## The formation energy, mean nearest-neighbour distance and density of crystals that contain indium

For 12 crystals that contain indium, the formation energy, mean nearest-neighbour distance and density were calculated with PBE using GPAW 26.7.0, and the results are collected in the following table. With PBE, calculated volumes are usually a little too large, and the densities correspondingly a little too low. Calculations of this kind do not show whether all of these crystals can be made, and some of them exist only on paper.

\begin{tabular}{lrrrr}
\hline
crystal & structure & formation energy (eV/atom) & mean nearest-neighbour distance (Å) & density (g/cm³) \\
\hline
AlInF6 & R-3 & -2.9882 & 1.866 & 4.0 \\
Cs2LiInI6 & P4/mmm & -1.1587 & 3.164 & 4.3 \\
Sc3InO6 & Pm & -2.9108 & 2.066 & 4.5 \\
InAgS2 & I-42d & -0.4483 & 2.522 & 4.7 \\
ScInSnC2 & P-4m2 & 0.7411 & 2.426 & 4.8 \\
Sc2In & P6\_3/mmc & -0.3947 & 2.990 & 4.9 \\
YInP2 & R-3m & -0.7179 & 2.790 & 5.0 \\
YScIn & P3m1 & -0.3838 & 3.072 & 5.3 \\
In2HgS4 & spinel & -0.4877 & 2.609 & 5.5 \\
YInPdO4 & I4mm & -1.7163 & 2.137 & 6.9 \\
LaInPdO4 & I4mm & -1.6795 & 2.169 & 7.3 \\
Lu3InO6 & Pm & -2.9213 & 2.160 & 8.5 \\
\hline
\end{tabular}

Among these crystals, the highest formation energy belongs to ScInSnC2 (0.7411 eV/atom) and the lowest formation energy to AlInF6 (−2.9882 eV/atom). Where the mean nearest-neighbour distance is larger, the formation energy is mostly higher too. An exception to the tendency is found in Cs2LiInI6 and ScInSnC2, where the mean nearest-neighbour distance is larger for Cs2LiInI6 (3.164 Å versus 2.426 Å) while the formation energy of Cs2LiInI6 is lower (−1.1587 eV/atom versus 0.7411 eV/atom). Taken on their own, the 4 crystals that contain oxygen give a mean formation energy of −2.3070 eV/atom, against −0.7298 eV/atom for the rest.